Calculated density, maximum atomic spin moment and volume per atom across crystals that contain antimony

For 6 crystals that contain antimony, we calculated density, maximum atomic spin moment and volume per atom with PBE as implemented in VASP, and the results are collected below.

| crystal | density (g/cm³) | max. spin moment of an atom (μB) | volume per atom (Å³) |
|---|---|---|---|
| Ca2VSbO6 (I4/m) | 4.80 | 1.8 | 12.08 |
| TmSb (zinc blende) | 5.57 | 1.5 | 43.30 |
| AlFe6SbN2 (Fm-3m) | 7.42 | 1.8 | 11.45 |
| GdCuSb2 (P4/nmm) | 8.25 | 6.7 | 23.35 |
| LaGdPd2Sb4 (P4mm) | 8.27 | 6.8 | 25.01 |
| MnPd2Sb (Heusler) | 9.55 | 4.0 | 16.94 |

On the whole, the maximum atomic spin moment follows the density: a crystal with a higher density usually has a larger maximum atomic spin moment. Look at TmSb and Ca2VSbO6 to see that the rule is not strict: TmSb has a higher density (5.57 g/cm³ against 4.80 g/cm³), but a smaller maximum atomic spin moment (1.5 μB against 1.8 μB).